**Computed formation energies across crystals that contain cadmium**

Calculations with PBE in VASP 6.6.1 provided the formation energies of 15 crystals that contain cadmium, which are summarized in the table below. Only the mean atomic mass is not a calculated quantity here. It is fixed by the formula.

| crystal | formation energy (eV/atom) | mean atomic mass (u) |
|---|---|---|
| CdSnBiP (R3m) | −0.01 | 118 |
| Cd3Hg3Te2SeS3 (P31m) | −0.34 | 114 |
| CdNi2Pb (P-6m2) | 0.02 | 109 |
| ZnCdTe2 (P3m1) | −0.44 | 108 |
| NdCd10Co2 (Cmcm) | 0.00 | 107 |
| Cs2Cd3As2Se (P6/mmm) | 0.03 | 104 |
| ZrCd (P4/nmm) | −0.12 | 102 |
| In4CdAs4S (R3m) | −0.31 | 90 |
| Rb2CdSnBr6 (P4/mmm) | −1.28 | 88 |
| Ca2CdPd (Amm2) | −0.49 | 75 |
| Rb4Cd2CS2 (P4/mmm) | 0.08 | 71 |
| Cd3WS6 (Fm-3m) | 0.16 | 71 |
| Ba3CdFe2O6 (C2/m) | −1.83 | 61 |
| Cd2Co6CN (P4/mmm) | 0.07 | 60 |
| Zn2CdO3 (R3) | −1.26 | 49 |

The mean atomic mass does not follow the formation energy in any evident way for this set of crystals.